Using PBE+D3(BJ) in VASP, I worked out the defect formation energy and maximum gap near the Fermi level for 13 point defects in crystals that contain selenium, and these calculated values make up the table below.

```
crystal	crystal structure	defect	defect formation energy (eV)	max. gap near the Fermi level (eV)
SnSeS	P3m1	Se-on-Sn antisite (site 1 of 2), cell of 24 atoms	1.81	0.632
Mo2Te2SeS	P3m1	Se-on-Te antisite (site 2 of 2), cell of 24 atoms	-0.67	0.461
BiSbTe2Se	P1	Se vacancy (next to 2 Bi and 1 Sb), cell of 29 atoms	1.62	0.324
WMo3Se3S5	Cm	Se-on-S antisite (site 4 of 5), cell of 24 atoms	0.56	0.721
HfSeS	P3m1	Hf vacancy, +1.5% biaxial strain in the (0001) plane, cell of 26 atoms	7.13	1.162
SbSeBr	Pnma	Br-on-Se antisite, cell of 24 atoms	0.43	1.185
Mo2SeS3	P3m1	O interstitial, cell of 25 atoms	1.49	0.381
W2SeS3	Pmm2	S-on-Se antisite, cell of 24 atoms	-0.62	0.888
Ga8Se7S	P3m1	H interstitial, cell of 49 atoms	1.48	0.696
Sb2SeSI2	Pmn2_1	S interstitial, cell of 25 atoms	1.10	1.010
TiSnSeS3	P3m1	Se-on-Ti antisite, cell of 24 atoms	4.39	0.211
Ga4TeSe2S	P3m1	Se-on-Te antisite, cell of 32 atoms	-0.74	0.599
WSeS	P3m1	S vacancy (site 2 of 4), cell of 35 atoms	3.62	0.532
```

I could not find a clear connection between the maximum gap near the Fermi level and the defect formation energy in these results. The Hf vacancy in HfSeS (maximum gap near the Fermi level 1.162 eV) and the Br-on-Se antisite in SbSeBr (maximum gap near the Fermi level 1.185 eV) are nearly identical in maximum gap near the Fermi level but not in defect formation energy, which is 7.13 eV and 0.43 eV respectively. The defect energies are for neutral defects, with atoms exchanged with the pure elements.